Listed below are 15 point defects in crystals that contain silicon together with their outward shift of the neighbours, maximum shift of a host atom and maximum gap near the Fermi level. These quantities were computed with PBE, and the calculations were run in VASP.

| crystal | crystal structure | defect | mean outward shift of neighbours (Å) | max. shift of a host atom (Å) | max. gap near the Fermi level (eV) |
|---|---|---|---|---|---|
| SiGeSn2O8 | Cmm2 | O vacancy (site 2 of 4), cell of 23 atoms | 0.234 | 0.6 | 2.0 |
| HfSi2SnO8 | Cmm2 | O vacancy (site 4 of 4), cell of 23 atoms | −0.070 | 0.4 | 1.4 |
| NaAlSi2O6 | C2/c | Al vacancy, cell of 39 atoms | 0.211 | 0.3 | 5.1 |
| Si3Ge3N8 | Pm | Si vacancy (site 3 of 3), cell of 27 atoms | 0.138 | 0.3 | 2.2 |
| Si3Ge | R3m | Ge vacancy, +1.5% biaxial strain in the (0001) plane, cell of 27 atoms | −0.198 | 0.2 | 0.5 |
| ScTaSi2O8 | I-4m2 | O vacancy (site 2 of 2), cell of 35 atoms | −0.212 | 0.2 | 1.9 |
| Si3N4 | P31c | N vacancy (site 3 of 4), cell of 27 atoms | −0.077 | 0.2 | 1.2 |
| Si | I-43m | Si vacancy (site 3 of 4), cell of 45 atoms | −0.071 | 0.2 | 0.3 |
| Si3Sn | P-4m2 | Si-on-Sn antisite, cell of 32 atoms | −0.180 | 0.2 | 0.3 |
| Mg4SiGeO8 | P3m1 | Mg vacancy (site 1 of 2), cell of 27 atoms | 0.142 | 0.2 | 3.6 |
| SiGeSnN4 | Pm | Si-on-Ge antisite (site 2 of 2), cell of 28 atoms | −0.091 | 0.2 | 1.6 |
| Zr2SiGeO8 | I-4 | Ge-on-Zr antisite (site 2 of 2), cell of 24 atoms | −0.033 | 0.1 | 1.6 |
| Si4GeSnN8 | Pm | Ge-on-Si antisite (site 2 of 4), cell of 28 atoms | 0.082 | 0.1 | 2.5 |
| SiC | P6_3mc | C vacancy (site 1 of 2), cell of 31 atoms | 0.035 | 0.1 | 0.9 |
| Si2Ge | P3m1 | Si-on-Ge antisite (site 2 of 4), cell of 48 atoms | −0.041 | 0.0 | 0.5 |

As a rule, though with some deviations, the crystals whose maximum gap near the Fermi level is larger are also those whose outward shift of the neighbours is larger. A counterexample is provided by the O vacancy in ScTaSi2O8 and the Si-on-Ge antisite in Si2Ge. With a maximum gap near the Fermi level of 1.9 eV, the O vacancy in ScTaSi2O8 exceeds the 0.5 eV of the Si-on-Ge antisite in Si2Ge in this respect, yet its outward shift of the neighbours is smaller: −0.212 Å, as opposed to −0.041 Å for the Si-on-Ge antisite in Si2Ge. In the comparison of the Si-on-Ge antisite in SiGeSnN4 with the C vacancy in SiC, the expected relation is again not observed: the Si-on-Ge antisite in SiGeSnN4 shows the larger maximum gap near the Fermi level (1.6 eV versus 0.9 eV), and yet its outward shift of the neighbours of −0.091 Å is smaller than the value of 0.035 Å for the C vacancy in SiC. On average, the maximum gap near the Fermi level is 2.6 eV for the 6 crystals that contain oxygen and 1.1 eV for the others.